Here we consider 9 crystals of three elements and report their elastic constant C33, elastic constant C44, minimum optical phonon frequency and estimated Vickers hardness, which were calculated at the PBEsol level with Quantum ESPRESSO.

```
crystal           C33 (GPa)  C44 (GPa)  min. optical phonon at Γ (cm⁻¹)  estimated Vickers hardness (GPa)
Al2GaSb3 (P3m1)       105.7         26                             41.7                               4.5
Al3As2N (I-4m2)       111.0         53                             78.7                               7.1
Al4As3P (R3m)         147.1         36                             58.9                               6.2
Al4PN3 (R3m)          347.2         47                             95.8                              10.3
SiGeSn2 (P-4m2)        87.2         41                             55.5                               5.0
B6PN5 (R3)            813.0        251                            372.2                              44.8
Al3GaSb4 (P-4m2)       81.1         38                             51.4                               4.5
GaAlP2 (R3m)          170.2         43                             89.6                               7.4
Ga2BP3 (P3m1)         238.8         59                             74.0                               9.8
```

At one end of the range stands B6PN5, with an elastic constant C33 of 813.0 GPa, and at the other Al3GaSb4, with 81.1 GPa. In most cases, a crystal with a higher elastic constant C33 than another also has a higher estimated Vickers hardness. An example of an exception is provided by Al2GaSb3 and SiGeSn2. The elastic constant C33 is higher for Al2GaSb3 (105.7 GPa) than for SiGeSn2 (87.2 GPa), but the estimated Vickers hardness is lower for Al2GaSb3, at 4.5 GPa against 5.0 GPa.